What follows are calculated mean nearest-neighbour distance and effective electron mass for 11 sheets that contain molybdenum. I did the calculations in the unnamed plane-wave code at the r2SCAN+D3(BJ) level.

| crystal | form | mean nearest-neighbour distance (Å) | electron mass (mₑ) |
|---|---|---|---|
| MoS2 | 2 layers | 2.40 | 0.434 |
| WMoSe2S2 | 3 layers | 2.44 | 0.422 |
| V2MoO8 | single layer | 1.71 | 1.001 |
| WMoSe3S | 4 layers | 2.47 | 0.449 |
| MoTeSe | 2 layers | 2.60 | 0.584 |
| CdMoTeO6 | single layer | 1.86 | 1.059 |
| Mo2SeS3 | single layer | 2.42 | 0.462 |
| W2MoSeS5 | single layer | 2.41 | 0.376 |
| TaVMoO8 | single layer | 1.75 | 1.189 |
| NbReMoS6 | 2 layers | 2.40 | 0.680 |
| Ta2MoO8 | single layer | 1.81 | 1.191 |

- As far as I can see, mean nearest-neighbour distance tends to drop as effective electron mass rises in this set.
- One case that goes against this is MoTeSe and W2MoSeS5: MoTeSe has the larger effective electron mass of the two (0.584 mₑ against 0.376 mₑ), yet its mean nearest-neighbour distance of 2.60 Å is larger than the 2.41 Å of W2MoSeS5.
- I see this again for Mo2SeS3 against MoS2. The values of 0.462 mₑ and 0.434 mₑ make Mo2SeS3 the one with the larger effective electron mass, whereas its mean nearest-neighbour distance, at 2.42 Å, is larger than the value for MoS2, 2.40 Å.
- For the 4 crystals that contain oxygen I get a mean effective electron mass of 1.110 mₑ, against 0.487 mₑ for all the others.
- The effective electron mass ranges from 0.376 mₑ for W2MoSeS5 up to 1.191 mₑ for Ta2MoO8.